Results for films that contain aluminium: work function and density of states near the Fermi level

For 9 films that contain aluminium, the table reports the work function and density of states near the Fermi level as calculated with optB86b-vdW in VASP 6.6.1. A separate method, r2SCAN, supplies the relaxed crystal structures used here.

```
crystal	crystal structure	film	work function (eV)	DOS within 0.2 eV of the Fermi level (states/eV per atom)
Lu2AlGaB8(010)	Amm2	13.8 Å	4.340	0.3
NaAlGe(100)	P4/nmm	12.4 Å	3.410	0.1
Al5Ag(100)	C2/m	14.0 Å	4.156	0.4
AlCuAg(100)	Imm2	9.1 Å	4.473	0.4
Al4CoIr2(0001)	R-3m	6.6 Å	4.486	0.5
AlPt(001)	P2_13	9.7 Å	4.694	0.3
Zr3Al(0001)	P6_3/mmc	10.0 Å	4.178	1.5
Hf2AlN(11-20)	P6_3/mmc	7.9 Å	3.560	0.6
Al5Co2NiIr2(110)	P2/m	10.6 Å	4.585	0.5
```

The density of states near the Fermi level and the work function show no clear relation in this table. AlPt(001) shows the largest work function in the table, at 4.694 eV, while NaAlGe(100) shows the smallest work function, at 3.410 eV.